Table: band gap and ionisation energy for films with (11-20) faces

The table lists band gap and ionisation energy for 11 films with (11-20) faces, calculated with LDA in GPAW.

| crystal | crystal structure | film | band gap (eV) | ionisation energy (eV) |
|---|---|---|---|---|
| K2BrCl(11-20) | R-3m | 8.8 Å | 4.1 | 5.9 |
| ZnTe(11-20) | wurtzite | 8.5 Å | 2.1 | 5.5 |
| CdHgTeS(11-20) | P3m1 | 4.3 Å | 1.8 | 5.7 |
| Zn2CdSe3(11-20) | P3m1 | 6.1 Å | 1.7 | 5.8 |
| MgZn2CdO4(11-20) | P3m1 | 4.9 Å | 1.6 | 6.1 |
| Ga2InSbAs2(11-20) | P3m1 | 4.2 Å | 1.4 | 5.1 |
| SiGe3(11-20) | R3m | 5.9 Å, H-capped | 1.3 | 4.7 |
| CdHgTeSe(11-20) | P3m1 | 6.6 Å | 1.3 | 5.7 |
| ScAlN2(11-20) | P-6m2 | 7.0 Å | 1.1 | 3.7 |
| AlGa2Sb3(11-20) | P3m1 | 4.3 Å | 1.1 | 5.1 |
| InAlSb2(11-20) | R3m | 11.1 Å | 0.5 | 4.9 |

The ionisation energy ranges from 3.7 eV for ScAlN2(11-20) to 6.1 eV for MgZn2CdO4(11-20). Sorting by band gap roughly sorts by ionisation energy too: the larger the band gap, the higher the ionisation energy, on the whole. Exceptions exist, among them ZnTe(11-20) and MgZn2CdO4(11-20). The band gap of ZnTe(11-20) is larger (2.1 eV versus 1.6 eV), while its ionisation energy is lower (5.5 eV versus 6.1 eV).